Crystals that contain gallium and their calculated volume per atom and lattice thermal conductivity at 300 K

The volume per atom and lattice thermal conductivity at 300 K given here for 15 crystals that contain gallium were obtained by calculation, with PET-OMAD-S as the method and UPET as the code. Unlike the other columns, the mean atomic mass comes from the formula of each crystal rather than from the calculations.

\begin{tabular}{lrrr}
\hline
crystal & mean atomic mass (u) & volume per atom (Å³) & lattice thermal conductivity at 300 K (W/(m K)) \\
\hline
Ga2InP3 (I-4m2) & 57.9 & 21.8 & 42 \\
AlGa2In2P5 (R3m) & 55.1 & 22.3 & 27 \\
AlGaSbAs (R3m) & 73.3 & 25.6 & 21 \\
ScGaN2 (R3m) & 35.7 & 12.8 & 58 \\
Ga3AlAs4 (I-42m) & 67.0 & 22.8 & 25 \\
Ga2O3 (R3m) & 37.5 & 10.3 & 7 \\
GaN (R3m) & 41.9 & 11.4 & 145 \\
AlGa2AsP2 (I-4m2) & 50.5 & 21.1 & 25 \\
GaAlN2 (R-3m) & 31.2 & 8.9 & 17 \\
AlGa2Sb3 (I-4m2) & 88.6 & 28.7 & 28 \\
GaAlSb2 (P3m1) & 85.1 & 28.8 & 26 \\
AlGa2N3 (I-4m2) & 34.7 & 11.1 & 104 \\
Al2GaSb3 (I-4m2) & 81.5 & 28.9 & 32 \\
Al2Ga4Sb3P3 (P3m1) & 65.9 & 24.3 & 12 \\
GaCl3 (R-3c) & 44.0 & 20.9 & 2 \\
\hline
\end{tabular}

The values for lattice thermal conductivity at 300 K and volume per atom appear unrelated in this table. The 4 crystals that contain nitrogen have a mean lattice thermal conductivity at 300 K of 81 W/(m K), while the remaining crystals average 22 W/(m K). The highest lattice thermal conductivity at 300 K in this set belongs to GaN (145 W/(m K)), and the lowest lattice thermal conductivity at 300 K belongs to GaCl3 (2 W/(m K)).